Density and lattice parameter a of crystals of space group P-4m2

The table below lists the density and lattice parameter a of 13 crystals of space group P-4m2, calculated with Stillinger-Weber in LAMMPS. The mean atomic mass is not a result of the calculations. It follows directly from the formula.

```
crystal	mean atomic mass (u)	density (g/cm³)	a (Å)
Zn2SeS	60	4.67	3.9178
Zn3CdS4	55	4.33	3.9304
Zn4Se3S	66	4.98	3.9615
ZnHgSe2	106	6.95	4.1350
ZnHgTeS	106	6.69	4.1538
Cd2SeS	84	5.32	4.1981
Cd4Se3S	90	5.54	4.2371
HgCdSe2	118	7.00	4.2880
Zn3CdTe4	102	5.72	4.3816
ZnCdTe2	108	5.79	4.4459
Cd6Te5S	112	5.75	4.4905
ZnCd2HgTe4	125	6.41	4.5047
ZnCd3Te4	114	5.84	4.5119
```

ZnCd3Te4 has the largest lattice parameter a in the table, 4.5119 Å, and Zn2SeS the smallest, 3.9178 Å. As a rule, the mean atomic mass tends to be higher where the lattice parameter a is larger.

Compare Cd4Se3S and ZnHgSe2: Cd4Se3S has a larger lattice parameter a, 4.2371 Å against 4.1350 Å, and still its mean atomic mass of 90 u is lower than the 106 u of ZnHgSe2. The mean lattice parameter a is 4.4147 Å among the 6 crystals that contain tellurium and 4.0954 Å among all others.